This table holds calculated values of the band gaps for 9 crystals that contain oxygen. The calculations were done in GPAW at the PBE0@PBE level. All structures had first been relaxed with PBEsol, and the calculations were then done on those structures. We should keep in mind that the mean atomic mass comes from the formula alone, not from the calculations.

| crystal | mean atomic mass (u) | band gap (eV) |
|---|---|---|
| NaClO3 (P2_13) | 21 | 8.28 |
| BaZr2SnO6 (Pmm2) | 53 | 4.92 |
| ZrHfSiGeO8 (Pm) | 42 | 5.16 |
| YNbO4 (P2/c) | 41 | 6.11 |
| HfSnO4 (Cmmm) | 60 | 4.89 |
| LiAlO2 (P4_12_12) | 16 | 7.21 |
| HfMoO4 (P4/mmm) | 56 | 3.26 |
| La2CdSnO6 (P2_1/c) | 60 | 3.46 |
| Si2CO6 (C2) | 18 | 9.02 |

For the band gap, the two extremes are Si2CO6, at 9.02 eV, and HfMoO4, at 3.26 eV. There is a general tendency for the band gap to be smaller in crystals whose mean atomic mass is higher. An exception appears with HfSnO4 and HfMoO4. The band gap of HfSnO4 is larger (4.89 eV, against 3.26 eV for HfMoO4), even though HfSnO4 has the higher mean atomic mass (60 u, against 56 u). The mean band gap is 4.42 eV among the 3 crystals that contain tin and 6.51 eV among the rest.